# Band gap, surface energy and work function of films that contain indium

The table below covers 17 films that contain indium and gives the band gap, surface energy and work function of each. PBE calculations in GPAW 26.7.0 supply every value.

```
crystal         crystal structure    film  band gap (eV)  surface energy (J/m²)  work function (eV)
NaIn(110)               CsCl type  16.1 Å          0.000                   0.15                2.78
GaInBi2(001)             P4_2/nmc  14.8 Å          0.000                   0.18                4.41
TiInAs2(11-20)               P3m1   8.4 Å          0.000                   0.22                4.69
InTl(11-20)                  R-3m   8.7 Å          0.000                   0.30                3.64
AlIn6(100)                   C2/m  17.5 Å          0.000                   0.32                3.89
InPb(11-20)                  R-3m   7.0 Å          0.000                   0.33                3.80
In2SbAs(11-20)               R-3m   4.1 Å          0.000                   0.33                4.70
InSb(100)                   I-4m2   9.0 Å          0.000                   0.36                4.35
InBi(100)                  P4/nmm  19.9 Å          0.000                   0.42                3.97
Li3In(100)                 I4/mmm   4.2 Å          0.000                   0.58                3.15
In2Ni(101)                 I4/mcm   6.3 Å          0.000                   0.70                4.20
LaIn3(111)             Cu3Au type   8.3 Å          0.000                   0.72                3.57
SrIn2Pt(001)                 Cmcm   4.0 Å          0.000                   0.82                3.66
InNiCu(11-20)                P3m1   4.2 Å          0.000                   0.95                3.99
YInN2(100)                 P4/nmm   8.6 Å          0.000                   1.77                3.80
YSc2In2N5(100)               C2/m   4.7 Å          0.000                   1.95                5.02
Y2ScInN4(010)                  Cm   5.1 Å          0.000                   2.20                3.84
```

The surface energy ranges from 0.15 J/m² for NaIn(110) to 2.20 J/m² for Y2ScInN4(010). In these data, the surface energy does not follow the work function in any clear way. The work function hardly separates AlIn6(100) (3.89 eV) from Y2ScInN4(010) (3.84 eV), yet their surface energies differ clearly, at 0.32 J/m² and 2.20 J/m².